## Computed values: densities of states near the Fermi level of crystals that contain niobium

Calculations with PBEsol in CP2K gave the densities of states near the Fermi level of 11 crystals that contain niobium. These values are collected in the table. All structures had first been relaxed with LDA. The mean atomic mass comes from the formula alone. No calculation is needed for it.

```
crystal    structure  mean atomic mass (u)  DOS within 0.2 eV of the Fermi level (states/eV per atom)
NbSi2         P6_222                  49.7                                                       0.38
Ba2TiNbO6     P4/mmm                  51.1                                                       0.21
NbW2CN2        P-6m2                  83.4                                                       0.29
ZrNbGe2O6     P4/mmm                  42.5                                                       0.35
Ti5Nb3            Pm                  64.8                                                       1.20
Hf5Nb3            Pm                 146.4                                                       1.12
Zr5Nb3            Pm                  91.9                                                       1.25
Li2NbOsO6         R3                  39.3                                                       0.58
NbSnPb2O6     P4/mmm                  72.2                                                       0.37
NbAs2           C2/m                  80.9                                                       0.09
Nb2W3C2N3         Pm                  80.3                                                       0.18
```

Knowing the mean atomic mass of a crystal in this table says little about its density of states near the Fermi level.